## Crystals that contain oxygen and their calculated Young's modulus, elastic constant C11 and Poisson's ratio

For 9 crystals that contain oxygen, the table reports Young's modulus, elastic constant C11 and Poisson's ratio as obtained from calculations with PBE. These calculations were carried out in VASP. The mean atomic mass is included for reference. It is obtained from the formula rather than computed.

| crystal | structure | Young's modulus (GPa) | C11 (GPa) | mean atomic mass (u) | Poisson's ratio |
|---|---|---|---|---|---|
| AlGaO3 | R32 | 284 | 394.86 | 28.94 | 0.279 |
| ScGaO3 | R32 | 203 | 313.68 | 32.54 | 0.315 |
| TaPb2BiO6 | R-3 | 112 | 167.96 | 90.03 | 0.321 |
| Hf8O13 | R-3 | 173 | 241.43 | 77.90 | 0.314 |
| BaSrSO | R3m | 58 | 76.75 | 68.25 | 0.321 |
| Ba2ScTaO6 | P4/mmm | 229 | 299.18 | 59.66 | 0.236 |
| MgZn2O3 | P3m1 | 116 | 202.88 | 33.84 | 0.350 |
| TeO2 | rutile | 133 | 168.57 | 53.20 | 0.347 |
| LaGa2BiO6 | P4/mmm | 235 | 286.46 | 58.33 | 0.274 |

- MgZn2O3 shows the highest Poisson's ratio in the table, with 0.350. Ba2ScTaO6 lies at the other end, with 0.236.
- Crystals with a higher Poisson's ratio tend to have a lower Young's modulus.
- The trend does not hold for AlGaO3 relative to Ba2ScTaO6. The Poisson's ratio is higher for AlGaO3 (0.279) than for Ba2ScTaO6 (0.236). The Young's modulus of AlGaO3 (284 GPa) is nonetheless higher than that of Ba2ScTaO6 (229 GPa).

Whether every crystal listed here can be synthesised is not settled by such calculations. Some are known only from theory.